**Change in volume per atom, distance to the site's neighbours and maximum gap near the Fermi level of point defects in crystals that contain tin**

The table holds change in volume per atom, distance to the site's neighbours and maximum gap near the Fermi level for 17 point defects in crystals that contain tin. The values come from PBEsol calculations run in VASP 6.6.1.

```
crystal	crystal structure	defect	change in volume (%)	mean distance to neighbours (Å)	max. gap near the Fermi level (eV)
Si5SnC6	R3	Ga-doped, cell of 48 atoms	-1.10	2.0165	2.2
Mg2SiSnO6	R3	Au-doped, cell of 40 atoms	2.16	2.2768	1.1
Hf2SiSnO8	I-4m2	Bi-doped, cell of 24 atoms	3.16	2.1513	1.8
Zn4GeSnO8	F-43m	Cd-doped, cell of 28 atoms	2.54	2.2479	0.7
SnO2	P4_2/mnm	Y-doped, cell of 24 atoms	3.37	2.2048	1.3
Zn2SiSnN4	Pc	25% Al	0.54	1.8969	1.4
Mg2SiSnN4	C2	Ga-doped, cell of 32 atoms	1.85	1.9394	1.9
Ge4SnTe5	Cm	P-doped, cell of 30 atoms	-2.80	2.7051	0.3
SnC3O8	C2	Ge-doped, cell of 24 atoms	10.17	1.7532	2.8
BaSnO3	cubic perovskite	Sb-doped, cell of 35 atoms	1.28	2.0338	0.2
GeSn3O8	P2/m	Ga-doped, cell of 24 atoms	-1.66	1.9896	1.2
Si3Ge5Sn2	C2	6.67% C	-4.16	2.1164	0.3
Si2GeSnO8	Pm	In-doped, cell of 48 atoms	0.67	2.0878	2.4
ZrNiSn	half-Heusler	25% Cu	1.05	2.6635	0.3
SrSnO3	Imma	In-doped, cell of 30 atoms	1.39	2.1343	2.0
Si2GeSn3N8	Imm2	Sb-doped, cell of 28 atoms	1.03	2.0936	0.5
Ga4SnO8	C2/m	Al-doped, cell of 26 atoms	-0.89	1.7839	2.3
```

Of all entries, Ge-doped SnC3O8 has the largest change in volume per atom, at 10.17 %, and Si3Ge5Sn2 with 6.67% C the smallest, at −4.16 %. Knowing the maximum gap near the Fermi level of a crystal in this table says little about its change in volume per atom. The 6 crystals that contain germanium have a mean change in volume per atom of −0.73 %, the others one of 2.09 %.